## Crystals that contain chromium and their formation energy, band gap on the k-point mesh and net spin moment per atom

Below are 14 crystals that contain chromium. Their formation energy, band gap on the k-point mesh and net spin moment per atom were calculated with PBE+U. The program was VASP. A gap below 0.1 eV counts as zero.

```
crystal,structure,formation energy (eV/atom),gap on the k-point mesh (eV),net moment per atom (μB)
CrAg2O3,Pnna,-1.05,0.0,0.35
Na3Cr4O8,Pmmn,-2.21,0.0,0.73
Sr2CrBiO5,Ima2,-2.34,0.4,0.33
CsCrPdF6,Imma,-2.56,0.5,0.11
NaYCr2O6,Pmn2_1,-2.51,0.7,0.40
Sr2ScCrO5,Ima2,-3.07,0.9,0.33
Na4Ti3Cr2O12,P1,-2.67,1.1,0.19
K2CrSi3O9,P1,-2.82,1.2,0.13
Cr2Fe3NiO8,C2/m,-1.88,1.4,0.29
RbSrCrO3,Cmce,-2.27,1.8,0.00
CsRbCr2F10,P2_1,-2.90,1.8,0.29
Cs6Cr2O7,P2_1/c,-1.88,2.2,0.00
MgCrBO4,Ccc2,-2.57,2.4,0.00
ZnCr4FeO8,Cm,-2.22,2.5,0.00
```

Take the 3 crystals that contain sodium. Their net spin moments per atom average 0.44 μB. The remaining crystals average 0.17 μB. As a rule, a larger band gap on the k-point mesh goes with a smaller net spin moment per atom in this table. The tendency does not hold for Cr2Fe3NiO8 and CsCrPdF6. The band gap on the k-point mesh of Cr2Fe3NiO8 is 1.4 eV, that of CsCrPdF6 is 0.5 eV. The net spin moment per atom of Cr2Fe3NiO8 is 0.29 μB, that of CsCrPdF6 is 0.11 μB, so it is larger for Cr2Fe3NiO8.